r2SCAN calculations in the unnamed plane-wave code give the density and mean nearest-neighbour distance of the 15 crystals of space group Cmcm listed here. The mean atomic mass is not a calculated result but follows from the formula.

| crystal | density (g/cm³) | mean nearest-neighbour distance (Å) | mean atomic mass (u) |
|---|---|---|---|
| NaMgPO3 | 2.741 | 1.86 | 21 |
| SrBeO2 | 4.790 | 1.90 | 32 |
| LiTaO3 | 5.606 | 1.90 | 47 |
| BaCaZnN2 | 4.619 | 2.10 | 54 |
| Au2PbP2 | 10.396 | 2.40 | 133 |
| Al3NiCuRu | 6.522 | 2.47 | 51 |
| TiNi | 6.545 | 2.52 | 53 |
| TiCu2 | 7.415 | 2.56 | 58 |
| TiGe2 | 6.650 | 2.60 | 64 |
| Ti2W | 9.397 | 2.61 | 93 |
| Rh2W | 15.111 | 2.68 | 130 |
| AlSb | 4.949 | 2.74 | 74 |
| YGe | 5.900 | 2.83 | 81 |
| InAg2 | 9.675 | 2.93 | 110 |
| HfPb2 | 13.101 | 3.09 | 198 |

Of all entries, HfPb2 has the largest mean nearest-neighbour distance (3.09 Å) and NaMgPO3 the smallest (1.86 Å). The mean atomic mass mostly rises with the mean nearest-neighbour distance: a larger mean nearest-neighbour distance tends to mean a higher mean atomic mass. Exceptions exist. For AlSb, the mean nearest-neighbour distance is 2.74 Å and the mean atomic mass 74 u, for Au2PbP2 they are 2.40 Å and 133 u, so the mean nearest-neighbour distance of AlSb is larger while its mean atomic mass is lower.